We calculated the surface energy, band gap, mean nearest-neighbour distance and electron affinity of 13 films that contain oxygen with PBEsol in Quantum ESPRESSO and list the results below.

```
crystal           crystal structure    film  surface energy (J/m²)  band gap (eV)  mean nearest-neighbour distance (Å)  electron affinity (eV)
SiGeO4(110)                  C222_1  14.9 Å                   0.96           4.20                               1.6459                     4.1
HfTiO4(100)                  Pmn2_1   7.8 Å                   0.53           3.97                               1.8456                     3.4
LaScO3(001)                    Pnma   8.5 Å                   1.23           3.58                               2.1085                     2.1
BaLa2HfO6(001)               P2_1/c  13.1 Å                   1.11           2.78                               2.1786                     1.1
TiO2(001)                    rutile   5.9 Å                   1.10           2.72                               1.7897                     4.1
BaTaSbO6(11-20)                P312   5.4 Å                   0.85           2.58                               1.9758                     3.8
BaSr4O5(010)                   Immm  10.4 Å                   0.49           2.41                               2.4956                     1.1
SrCa3O4(11-20)                 R-3m   6.9 Å                   1.37           2.24                               2.2380                     1.4
ScAuO2(10-10)              P6_3/mmc  13.9 Å                   0.79           1.87                               2.0339                     3.3
TaNO(100)                    P2_1/c   9.8 Å                   1.41           1.61                               1.9813                     5.2
Al2Ga2GeO8(001)                C2/m  15.2 Å                   1.53           1.48                               1.8265                     5.3
AlInCu2O4(11-20)               R-3m   6.1 Å                   0.86           0.37                               1.8585                     4.3
Sc2CO(11-20)                  P-6m2   7.5 Å                   1.31           0.25                               2.1027                     2.7
```

Ordered by electron affinity, the crystals fall roughly into the reverse order of mean nearest-neighbour distance. One departure from this trend concerns TaNO(100) and HfTiO4(100). Although the electron affinity of TaNO(100) is larger (5.2 eV versus 3.4 eV), its mean nearest-neighbour distance is larger (1.9813 Å versus 1.8456 Å). Another counterexample concerns Al2Ga2GeO8(001) and SiGeO4(110). Although Al2Ga2GeO8(001) has the larger electron affinity of the two (5.3 eV versus 4.1 eV), its mean nearest-neighbour distance is larger (1.8265 Å versus 1.6459 Å). The 3 crystals that contain barium have a mean electron affinity of 2.0 eV, the others one of 3.6 eV.